Listed below are 10 crystals of space group R3m together with their elastic constant C33 and Young's modulus, as calculated with Stillinger-Weber using LAMMPS.

```
crystal      C33 (GPa)  Young's modulus (GPa)
Hg5TeSeS3         91.5                   51.3
Cd3Hg2SeS4       111.7                   81.5
Zn5Te4Se          97.5                   64.4
Cd5Te4Se          78.5                   55.6
Zn2CdHgSe4        91.3                   68.4
Zn2Hg3Se2S3      115.2                   73.2
Zn8TeSe7         101.5                   79.7
Hg5Te4Se          68.3                   40.5
Cd4HgSe5          97.0                   72.2
Zn4CdTe2S3       125.0                   95.3
```

The elastic constant C33 and the Young's modulus tend to rise together: where the elastic constant C33 is higher, the Young's modulus is mostly higher too. Hg5TeSeS3 and Cd5Te4Se run against this tendency. Hg5TeSeS3 has the higher elastic constant C33 of the two (91.5 GPa and 78.5 GPa), while its Young's modulus is lower (51.3 GPa and 55.6 GPa).